Computed formation energy, minimum direct gap and volume per atom for crystals that contain lanthanum

The formation energy, minimum direct gap and volume per atom in this table came from optB88-vdW calculations run in SIESTA, one for each of the 10 crystals that contain lanthanum.

```
crystal           structure  formation energy (eV/atom)  minimum direct gap (eV)  volume per atom (Å³)
LaTaN2O                Fmmm                     -2.3769                    0.787                 13.35
La2CdP2Te             P-6m2                     -1.0140                    1.452                 34.85
La2ZnP2Te             P-6m2                     -1.0208                    1.505                 33.68
La2BeP2Te             P-6m2                     -1.0104                    1.709                 32.07
KLaZr2O6             P4/mmm                     -3.6659                    3.229                 14.27
LaYAl2O6              P-3m1                     -3.4690                    3.651                 12.96
LaAlO3     cubic perovskite                     -3.6659                    3.667                 11.15
LaScAl2O6               R32                     -3.5841                    3.748                 10.55
LaAlO3                 R-3c                     -3.6806                    3.950                 11.18
LaLuAl2O6               R32                     -3.6328                    4.784                 10.75
```

La2BeP2Te stood out with the highest formation energy of the set, -1.0104 eV/atom, and LaAlO3 (R-3c) with the lowest formation energy, -3.6806 eV/atom. Crystals whose minimum direct gap was larger usually had a formation energy that was lower, with some exceptions. La2BeP2Te and LaTaN2O were among the cases that broke the trend. With 1.709 eV, La2BeP2Te had a minimum direct gap that was larger than the 0.787 eV of LaTaN2O, and still its formation energy of -1.0104 eV/atom was higher than the -2.3769 eV/atom of LaTaN2O. We grouped together the 3 crystals that contain tellurium. Their formation energy averaged -1.0151 eV/atom, while the other crystals averaged -3.4393 eV/atom.